## Calculated defect formation energy and maximum shift of a host atom of point defects in crystals that contain hafnium

Ran 10 point defects in crystals that contain hafnium in the unnamed plane-wave code with PBEsol. The table lists the resulting defect formation energy and maximum shift of a host atom.

| crystal | crystal structure | defect | defect formation energy (eV) | max. shift of a host atom (Å) |
|---|---|---|---|---|
| Hf2SiGeTe2 | P-4m2 | O interstitial, cell of 25 atoms | -2.3 | 0.338 |
| Hf2Ta3NbC6 | Pm | Hf-on-Ta antisite (site 3 of 3), cell of 24 atoms | -0.7 | 0.034 |
| Hf2AlN | P6_3/mmc | H interstitial, cell of 33 atoms | -0.2 | 0.093 |
| Zr3Hf2N5 | C2/m | H interstitial, cell of 31 atoms | 1.3 | 0.129 |
| Hf3GaC | Cmcm | C vacancy, cell of 29 atoms | 2.9 | 0.055 |
| Hf2SeS3 | – | S vacancy (site 1 of 3), sheet, cell of 35 atoms | 3.4 | 0.401 |
| Zr4Hf4C3N5 | Cm | Zr vacancy (site 2 of 4), cell of 31 atoms | 4.9 | 0.125 |
| ZrHfTi2O8 | C222 | O vacancy (next to 2 Ti and 1 Zr), cell of 35 atoms | 5.2 | 0.215 |
| Hf2Ti3C2N3 | R3m | Ti vacancy (site 3 of 3), cell of 39 atoms | 6.4 | 0.093 |
| Hf2Ta3C5 | Immm | Hf vacancy, cell of 29 atoms | 6.6 | 0.088 |

Sorting by maximum shift of a host atom says little about defect formation energy here. All defects here are neutral. Energies refer to exchange of atoms with the pure elements.